I run r2SCAN calculations in VASP 6.6.1 for 8 crystals of space group R-3m that contain oxygen, and the table shows the resulting band gaps. The structures come from an earlier relaxation with PBEsol, not with the method used here. No calculation goes into the mean atomic mass. The formula fixes it.

<table>
<tr><th>crystal</th><th>band gap (eV)</th><th>mean atomic mass (u)</th></tr>
<tr><td>Gd2SeO</td><td>0.186</td><td>102.37</td></tr>
<tr><td>HfNbO4</td><td>0.000</td><td>55.90</td></tr>
<tr><td>GaAgO2</td><td>1.092</td><td>52.40</td></tr>
<tr><td>HfTiO4</td><td>1.917</td><td>48.39</td></tr>
<tr><td>ZrNbO4</td><td>0.000</td><td>41.35</td></tr>
<tr><td>NiO</td><td>2.317</td><td>37.35</td></tr>
<tr><td>TiNbO4</td><td>0.000</td><td>34.13</td></tr>
<tr><td>NaNiO2</td><td>0.000</td><td>28.42</td></tr>
</table>

The crystals that contain niobium (3 of them) have a mean band gap of 0.000 eV, the others one of 1.102 eV. I see no clear relation between the mean atomic mass and the band gap in this table.